The table below holds calculated values of Young's modulus, density and minimum direct gap for 9 crystals of three elements. All of them come from PBE+U runs in VASP.

```
crystal         structure  Young's modulus (GPa)  density (g/cm³)  minimum direct gap (eV)
K2LiSb               Cmcm                     21              2.4                    0.953
CsCaF3   cubic perovskite                     68              4.0                    6.945
CsMgF3   cubic perovskite                     91              4.6                    6.699
LuNiP        half-Heusler                    123              8.9                    0.973
VFeSb        half-Heusler                    163              7.8                    1.323
ZrSnO3   cubic perovskite                    191              5.9                    1.781
NbFeSb       half-Heusler                    204              8.6                    1.224
TiSnO3   cubic perovskite                    223              5.7                    1.541
TaFeSb       half-Heusler                    227             11.5                    1.574
```

In most pairs of crystals, the one with the higher Young's modulus also has the higher density. TiSnO3 and LuNiP go against this tendency: TiSnO3 has the higher Young's modulus (223 GPa against 123 GPa), yet its density is lower (5.7 g/cm³ against 8.9 g/cm³). The Young's modulus increases steadily along VFeSb 163 GPa, NbFeSb 204 GPa, TaFeSb 227 GPa, where only one element moves down its group.